For 18 films with (010) faces, the density of states near the Fermi level and work function were calculated with WC in SIESTA 5.4.2 and collected in the table below. The geometries used here came from an earlier relaxation with PBE.

```
crystal	crystal structure	film	DOS within 0.2 eV of the Fermi level (states/eV per atom)	work function (eV)
Hf2TiCN2(010)	Imm2	9.0 Å	0.263	2.7
FeCo2Pt3(010)	C2/m	3.8 Å	1.234	4.9
Zr2HfCN2(010)	Immm	9.2 Å	0.235	2.4
MnCoP(010)	Pnma	6.9 Å	0.672	4.3
HfTiSi2(010)	P2_1/m	3.7 Å	0.743	4.0
CoAgSn2(010)	Pmn2_1	6.9 Å	0.902	4.3
TaNbWC3(010)	Imm2	6.7 Å	0.502	3.7
GaAlSb2(010)	Cm	11.2 Å	0.298	4.3
NbWMo2(010)	Cmm2	9.1 Å	0.807	4.3
TiNbO4(010)	Cmmm	6.8 Å	0.687	4.3
TiVCo2Si2(010)	P2_1/m	7.3 Å	1.179	4.4
LaSi(010)	Pnma	8.0 Å	0.746	2.6
Fe3Pd(010)	Cmmm	8.4 Å	0.788	4.5
VWSi2Ge2(010)	Cmmm	12.0 Å	0.530	4.4
TiSi(010)	Cmmm	8.4 Å	0.904	3.4
ZrHf2CN2(010)	Imm2	6.9 Å	0.279	2.5
Ni3Te2(010)	P2_1/m	11.5 Å	0.970	4.5
K2SiPbTe4(010)	C2/m	10.5 Å	0.354	3.8
```

- No crystal in the table exceeded FeCo2Pt3(010) in work function, which came to 4.9 eV, and none fell below Zr2HfCN2(010), at 2.4 eV.
- A higher density of states near the Fermi level mostly went together with a larger work function.
- Not every crystal followed this tendency. TiSi(010), with a density of states near the Fermi level of 0.904 states/eV per atom, had a higher density of states near the Fermi level than VWSi2Ge2(010) (0.530 states/eV per atom), yet its work function of 3.4 eV was smaller than the 4.4 eV of VWSi2Ge2(010).
- For HfTiSi2(010) the density of states near the Fermi level came to 0.743 states/eV per atom and for LaSi(010) to 0.746 states/eV per atom, almost the same, yet the work function was 4.0 eV for HfTiSi2(010) and 2.6 eV for LaSi(010).
- A mean work function of 2.5 eV was found for the 3 crystals that contain nitrogen, compared with 4.1 eV for the remainder.